Below are the maximum shift of a host atom and outward shift of the neighbours of 9 point defects in crystals that contain titanium. The calculations used MACE-MPA-0 as implemented in MACE 0.3.16.

| crystal | crystal structure | defect | max. shift of a host atom (Å) | mean outward shift of neighbours (Å) |
|---|---|---|---|---|
| Ti5P4C | R-3m | Ti vacancy (site 3 of 3), cell of 29 atoms | 0.13 | 0.006 |
| Sr2TiMnO6 | Fm-3m | O vacancy, cell of 39 atoms | 0.18 | 0.059 |
| TiVO4 | P-42_1m | V-on-Ti antisite, cell of 24 atoms | 0.02 | -0.008 |
| Zr2Ti3 | Cm | Zr vacancy (next to 6 Ti and 6 Zr), cell of 29 atoms | 1.37 | -0.118 |
| Ti3VO8 | Cmmm | O vacancy (site 2 of 3), cell of 23 atoms | 0.29 | 0.272 |
| BaSrZrTiO6 | F-43m | Sr vacancy, cell of 39 atoms | 0.13 | 0.128 |
| Ti2CN | R-3m | C vacancy, cell of 27 atoms | 0.12 | 0.120 |
| Ti3TaSi4 | Pmmm | Ti vacancy (site 1 of 3), cell of 31 atoms | 0.18 | -0.109 |
| BaTiO3 | Amm2 | Ba vacancy, +2.4% biaxial strain in the (001) plane, cell of 29 atoms | 0.07 | 0.059 |

The O vacancy in Ti3VO8 has the largest outward shift of the neighbours in the table, 0.272 Å, and the Zr vacancy in Zr2Ti3 has the smallest outward shift of the neighbours, -0.118 Å. Sorting the rows by maximum shift of a host atom leaves the outward shift of the neighbours without any recognisable pattern.